### Calculated maximum shift of a host atom and outward shift of the neighbours of point defects in crystals that contain gallium

Here I report calculated maximum shift of a host atom and outward shift of the neighbours for 15 point defects in crystals that contain gallium. All values come from PBE calculations carried out in VASP 6.6.1.

```
crystal     crystal structure                                             defect  max. shift of a host atom (Å)  mean outward shift of neighbours (Å)
Ga2SbAs                   R3m                       Sb vacancy, cell of 27 atoms                           0.64                                 −0.32
AlGa2InO6                  R3                Ga-on-Al antisite, cell of 40 atoms                           0.07                                  0.06
CaGa4O7                  C2/c         Ga vacancy (site 1 of 2), cell of 23 atoms                           0.60                                  0.13
GaInSb2                  P3m1                Sb-on-In antisite, cell of 36 atoms                           0.17                                  0.11
Al5Ga3Sb8                  Cm  Al-on-Sb antisite (site 6 of 6), cell of 32 atoms                           0.13                                 −0.09
Ga6Sb2As3P               P3m1         As vacancy (site 1 of 3), cell of 35 atoms                           2.50                                 −0.64
Al2GaAs2N                Imm2                       Ga vacancy, cell of 29 atoms                           0.95                                  0.44
Ga2O3                    C2/m         Ga vacancy (4-fold site), cell of 29 atoms                           0.16                                  0.07
Al2GaP3                  P3m1  Al-on-P antisite (next to 4 Al), cell of 24 atoms                           0.20                                  0.16
AlGaO3                     Cm          O vacancy (site 3 of 6), cell of 29 atoms                           0.27                                 −0.14
AlGa4P5                  Imm2  Al-on-P antisite (next to 4 Ga), cell of 30 atoms                           0.12                                  0.09
GaAlN2                   R-3m                       Ga vacancy, cell of 27 atoms                           0.12                                  0.12
Ga4Sb3P                 P-43m                       Sb vacancy, cell of 31 atoms                           0.84                                 −0.30
Al5GaAs5P                P3m1         Al vacancy (site 5 of 5), cell of 35 atoms                           1.60                                  0.13
AlGaIn2P4                 R3m                 P-on-Ga antisite, cell of 32 atoms                           0.17                                 −0.02
```

- No consistent trend links the maximum shift of a host atom to the outward shift of the neighbours among these crystals.
- The As vacancy in Ga6Sb2As3P shows the largest maximum shift of a host atom in the table, 2.50 Å, while the Ga-on-Al antisite in AlGa2InO6 shows the smallest, 0.07 Å.
- The mean maximum shift of a host atom is 1.42 Å for the 4 crystals that contain arsenic and 0.26 Å for those that do not.